**Crystals of four elements: volume per atom, density and formation energy**

This table summarises the volume per atom, density and formation energy of 16 crystals of four elements. The values are not measured but were calculated with PBEsol in SIESTA.

```
crystal     structure  volume per atom (Å³)  density (g/cm³)  formation energy (eV/atom)
Na2LiRh3O6       C2/m                10.384             6.10                       −1.31
TaNb7C4N4          C2                11.018             8.81                       −0.94
BaSrTi2O6        Pmm2                12.264             5.64                       −3.41
NaNb4O5F       P4/mmm                12.798             5.82                       −2.43
MgZn6CdO8        Imm2                12.904             5.28                       −1.60
MgZnCd2O4        Amm2                13.996             5.61                       −1.58
TiPbSO2        P4/mmm                15.119             7.01                       −1.89
Ga2In2AsN3        R3m                16.098             6.27                       −0.22
NiAg4PdSn2         Pm                16.786            10.31                       −0.07
NiPdTeS          P3m1                17.202             7.84                       −0.21
NiAgAsCl          R3m                17.410             6.60                       −0.15
GaAg3Au3Sb        R3m                18.133            12.66                        0.01
Na2Mn2AsP        P4mm                18.316             3.96                       −0.43
Li4GaIn2Bi       R-3m                19.172             5.80                       −0.32
In2CuAgSe4       Aem2                26.432             5.63                       −0.32
Hg3PbTe3Se     P4/mmm                27.623             9.55                       −0.19
```

- As a rule, though with some exceptions, the crystals with a higher formation energy are also those with a larger volume per atom.
- NiAg4PdSn2 departs from this trend. Its formation energy is higher than that of In2CuAgSe4 (−0.07 eV/atom against −0.32 eV/atom), yet its volume per atom is smaller (16.786 Å³ against 26.432 Å³).
- The mean volume per atom is 12.911 Å³ among the 6 crystals that contain oxygen and 18.819 Å³ among those that do not.